# A comparison of distance to the site's neighbours and change in volume per atom among gallium-doped crystals

Here we give the distance to the site's neighbours and change in volume per atom for 8 gallium-doped crystals. These are calculated values, obtained with PET-OMat-S in UPET 0.3.1.

| crystal | crystal structure | defect | mean distance to neighbours (Å) | change in volume (%) |
|---|---|---|---|---|
| NiSiAs | half-Heusler | Ga-doped, cell of 24 atoms | 2.525 | 0.405 |
| Al2SiO5 | P-1 | Ga-doped, cell of 32 atoms | 1.842 | 2.556 |
| PbTe | rock salt | Ga-doped, cell of 32 atoms | 3.209 | −1.294 |
| AlN | wurtzite | Ga-doped, cell of 36 atoms | 1.962 | 0.570 |
| Y2Si2O7 | C2/m | Ga-doped, cell of 33 atoms | 1.834 | 2.246 |
| ScB2 | P6/mmm | Ga-doped, cell of 24 atoms | 2.018 | 5.211 |
| PbO2 | Pbcn | Ga-doped, cell of 24 atoms | 2.050 | −3.504 |
| Zn2AuPtGe2 | R3m | Ga-doped, cell of 24 atoms | 2.860 | −0.155 |

- Ga-doped PbTe has the largest distance to the site's neighbours in the set, at 3.209 Å, while the smallest distance to the site's neighbours belongs to Ga-doped Y2Si2O7, at 1.834 Å.
- On the whole, the larger the distance to the site's neighbours, the smaller the change in volume per atom.
- Compare Ga-doped ScB2 and Ga-doped Y2Si2O7. The distance to the site's neighbours of Ga-doped ScB2 (2.018 Å) is larger than that of Ga-doped Y2Si2O7 (1.834 Å), but the change in volume per atom of Ga-doped ScB2 (5.211 %) is larger than that of Ga-doped Y2Si2O7 (2.246 %).
- For the other crystals the mean distance to the site's neighbours is 2.515 Å, whereas the 3 crystals that contain oxygen average 1.909 Å.